The table below lists the electron affinity and mean nearest-neighbour distance of 9 films with (010) faces. All values were calculated with PBEsol in VASP 6.6.1.

```json
[
  {"crystal": "Bi3SbTe5Se(010)", "crystal structure": "Cm", "film": "8.6 Å", "electron affinity (eV)": 4.2, "mean nearest-neighbour distance (Å)": 2.814},
  {"crystal": "MgCd2HgSe4(010)", "crystal structure": "Cm", "film": "10.7 Å", "electron affinity (eV)": 4.5, "mean nearest-neighbour distance (Å)": 2.578},
  {"crystal": "Al2In3SbP4(010)", "crystal structure": "Cm", "film": "6.2 Å", "electron affinity (eV)": 4.8, "mean nearest-neighbour distance (Å)": 2.454},
  {"crystal": "MgGeAs2(010)", "crystal structure": "Pna2_1", "film": "4.2 Å", "electron affinity (eV)": 4.1, "mean nearest-neighbour distance (Å)": 2.398},
  {"crystal": "AlGaS3(010)", "crystal structure": "Cc", "film": "12.8 Å", "electron affinity (eV)": 4.3, "mean nearest-neighbour distance (Å)": 2.230},
  {"crystal": "CsRbCu2O4(010)", "crystal structure": "Amm2", "film": "7.6 Å", "electron affinity (eV)": 3.4, "mean nearest-neighbour distance (Å)": 2.055},
  {"crystal": "Y3AlO6(010)", "crystal structure": "Cm", "film": "6.9 Å", "electron affinity (eV)": 1.8, "mean nearest-neighbour distance (Å)": 2.000},
  {"crystal": "InAlN2(010)", "crystal structure": "–", "film": "12 Å, In at the surface", "electron affinity (eV)": 4.2, "mean nearest-neighbour distance (Å)": 1.940},
  {"crystal": "SiGeN2O(010)", "crystal structure": "Cm", "film": "4.5 Å", "electron affinity (eV)": 5.5, "mean nearest-neighbour distance (Å)": 1.684}
]
```

Of all the crystals in the table, Bi3SbTe5Se(010) has the largest mean nearest-neighbour distance, 2.814 Å, and SiGeN2O(010) has the smallest, 1.684 Å. Knowing the mean nearest-neighbour distance of a crystal here does not tell you much about its electron affinity.